For 7 crystals with the cubic perovskite structure, the lattice parameters a were calculated with PBEsol. The calculations were performed with VASP, and the results are collected in the table. The column for the mean atomic mass contains no calculated results, since this quantity is determined by the formula.

| crystal | a (Å) | mean atomic mass (u) |
|---|---|---|
| NaNbSe3 | 5.024 | 70.56 |
| BaTiO3 | 3.983 | 46.64 |
| CaGeS3 | 4.709 | 41.78 |
| NaZnCl3 | 4.828 | 38.94 |
| SrTiO3 | 3.895 | 36.70 |
| CsCaH3 | 4.546 | 35.20 |
| CaTiO3 | 3.843 | 27.19 |

Where the lattice parameter a is larger, the mean atomic mass is mostly higher too. Counter to this tendency, the mean atomic mass of NaZnCl3 (38.94 u) is lower than that of BaTiO3 (46.64 u), even though the lattice parameter a of NaZnCl3 is larger (4.828 Å vs 3.983 Å).

The lattice parameter a ranges from 3.843 Å for CaTiO3 to 5.024 Å for NaNbSe3. When the crystals are divided according to whether they contain oxygen, the mean lattice parameter a is 3.907 Å for the 3 that do and 4.777 Å for those that do not. The lattice parameter a increases steadily in the series CaTiO3 3.843 Å, SrTiO3 3.895 Å, BaTiO3 3.983 Å, where a single element is replaced by successively heavier members of its group.